Calculations with r2SCAN in VASP 6.6.1 give the minimum direct gaps listed below for 14 crystals of space group P4/mmm. Prior to the calculations, each crystal structure had been relaxed with PBEsol. The column of mean atomic mass requires no calculation, as it is determined by the formula.

| crystal | minimum direct gap (eV) | mean atomic mass (u) |
|---|---|---|
| BaTiAl2O6 | 1.0 | 33.5 |
| Ca2TiSnO6 | 3.0 | 34.3 |
| KScZr2O6 | 2.4 | 36.2 |
| Mg2HfTiO6 | 1.9 | 37.1 |
| Ca2TiPbO6 | 2.4 | 43.1 |
| HfTiGe2O6 | 2.0 | 46.8 |
| LaAl2BiO6 | 3.7 | 49.8 |
| ZrSn3O6 | 2.1 | 54.3 |
| Ca2SbF | 0.4 | 55.2 |
| BaSr2Hf3O9 | 4.6 | 66.1 |
| Ba3Hf2SnO9 | 3.6 | 68.8 |
| BaHf2SnO6 | 3.6 | 70.9 |
| Cs2SnPbCl6 | 1.4 | 80.4 |
| CsKPb2Br6 | 1.9 | 106.6 |

Within this table, the minimum direct gap and the mean atomic mass appear to be unrelated. Separating the 11 crystals that contain oxygen from the rest gives a mean minimum direct gap of 2.8 eV for the former and 1.2 eV for the latter.